Using PBE as implemented in VASP 6.6.1, the volume per atom and density were calculated for 16 crystals of space group Pm. The results are shown below. Unlike the other columns, the mean atomic mass comes straight from the formula and not from the calculations.

| crystal | volume per atom (Å³) | density (g/cm³) | mean atomic mass (u) |
|---|---|---|---|
| MgSnO2 | 17.9 | 4.1 | 44 |
| Al3H | 15.5 | 2.2 | 20 |
| P | 19.6 | 2.6 | 31 |
| SrHg3O4 | 15.7 | 10.0 | 94 |
| MoS2 | 21.3 | 4.2 | 53 |
| Mg12H | 21.5 | 1.7 | 23 |
| MgW | 17.2 | 10.1 | 104 |
| AlSi11N15 | 11.0 | 3.0 | 20 |
| ZrTa2N4 | 12.6 | 9.6 | 73 |
| Cd3SO2 | 17.8 | 6.2 | 67 |
| AlTl2O4 | 16.7 | 7.1 | 71 |
| Zr2BeS4 | 19.0 | 4.0 | 46 |
| Ca2Sn2N | 23.6 | 4.7 | 66 |
| In8H | 25.3 | 6.7 | 102 |
| Al5GaAs6 | 23.6 | 3.8 | 55 |
| Sn4SeS3 | 26.2 | 5.2 | 81 |

As a rule, the mean atomic mass and the density rise together here, although the rule need not hold for every pair. Not every pair follows this. Although In8H has a higher mean atomic mass than ZrTa2N4 (102 u against 73 u), its density is lower (6.7 g/cm³ against 9.6 g/cm³).

Although the atoms of In8H are heavier, it is the less dense of the two. The reason is that they take up more room: 25.3 Å³ per atom against 12.6 Å³ for ZrTa2N4. The trend also fails for Al5GaAs6 and MgSnO2: Al5GaAs6 has the higher mean atomic mass of the two (55 u against 44 u), but its density is lower, 3.8 g/cm³ compared with 4.1 g/cm³ for MgSnO2. The volume per atom of Al5GaAs6 is 23.6 Å³, compared with 17.9 Å³ for MgSnO2. This difference outweighs the heavier atoms of Al5GaAs6, and it explains why Al5GaAs6 is the less dense crystal. MgW and In8H have nearly the same mean atomic mass (104 u and 102 u), but clearly different densities (10.1 g/cm³ and 6.7 g/cm³). Looking down the density column, the largest value belongs to MgW (10.1 g/cm³) and the smallest to Mg12H (1.7 g/cm³).